This entry records minimum direct gaps of 6 crystals of space group I-4. The values were calculated with PBEsol, using GPAW 26.7.0 with local orbitals. Relaxation of the structures had been done with PBE, ahead of the calculations listed here. Mean atomic masses were taken from the formulas and were not a result of the calculations.

```json
[
  {"crystal": "BeCdSi2P4", "mean atomic mass (u)": 37.69, "minimum direct gap (eV)": 1.4},
  {"crystal": "Ga2CdS4", "mean atomic mass (u)": 54.30, "minimum direct gap (eV)": 2.0},
  {"crystal": "Ga2CdSe4", "mean atomic mass (u)": 81.11, "minimum direct gap (eV)": 1.3},
  {"crystal": "MgTiCu2Te4", "mean atomic mass (u)": 88.71, "minimum direct gap (eV)": 0.9},
  {"crystal": "MgHfCu2Te4", "mean atomic mass (u)": 105.04, "minimum direct gap (eV)": 1.3},
  {"crystal": "Ga2CdTe4", "mean atomic mass (u)": 108.89, "minimum direct gap (eV)": 1.0}
]
```

In minimum direct gap, the table spanned 0.9 eV (MgTiCu2Te4) to 2.0 eV (Ga2CdS4). A tendency showed between mean atomic mass and minimum direct gap: as one rose, the other mostly fell. Against this tendency, Ga2CdS4 had a higher mean atomic mass than BeCdSi2P4 (54.30 u and 37.69 u) but a larger minimum direct gap (2.0 eV and 1.4 eV). Averaged over the 3 crystals that contain tellurium, the minimum direct gap was 1.1 eV. For the rest it was 1.6 eV. The series Ga2CdS4 2.0 eV, Ga2CdSe4 1.3 eV, Ga2CdTe4 1.0 eV replaced one element by the next in its group, and each step lowered the minimum direct gap.